For 10 crystals that contain manganese, the table gives density of states near the Fermi level, net spin moment per atom and degree of spin polarisation near the Fermi level. The values come from revTPSS calculations that I run in VASP. For the structures, I rely on relaxations done with PBE before the present calculations. No calculation goes into the mean atomic mass. The formula fixes it.

```
crystal,mean atomic mass (u),DOS within 0.2 eV of the Fermi level (states/eV per atom),net moment per atom (μB),degree of spin polarisation (%)
MnSi (P2_13),42,0.52,0.50,73
MnCo4Ni3 (P-4m2),58,0.94,1.50,53
MnZn3 (P-6m2),63,0.66,0.68,17
Mn2ZnAu (P4/mmm),93,0.52,1.95,38
Ba2TaMnO6 (P4/mmm),61,0.07,0.40,99
MnFe5Ge2Sn2 (Cm),72,0.54,1.13,4
MnFe3Ni4 (I4/mmm),57,0.84,1.75,48
Sc3Mn3Sn2 (P-6m2),67,0.80,1.10,40
MnZn3 (P6_3/mmc),63,0.42,0.82,24
Mn2Co3Pt3 (P-4m2),109,1.21,1.60,22
```

As a rule, though not a strict one, a crystal with a higher mean atomic mass has a lower degree of spin polarisation near the Fermi level. Compare Mn2ZnAu with MnZn3 (P-6m2). The mean atomic mass is 93 u for Mn2ZnAu and 63 u for MnZn3 (P-6m2). The degree of spin polarisation near the Fermi level is 38 % and 17 %. So Mn2ZnAu has the higher mean atomic mass and yet the higher degree of spin polarisation near the Fermi level. MnFe5Ge2Sn2 has the lowest degree of spin polarisation near the Fermi level, 4 %, and Ba2TaMnO6 the highest, 99 %.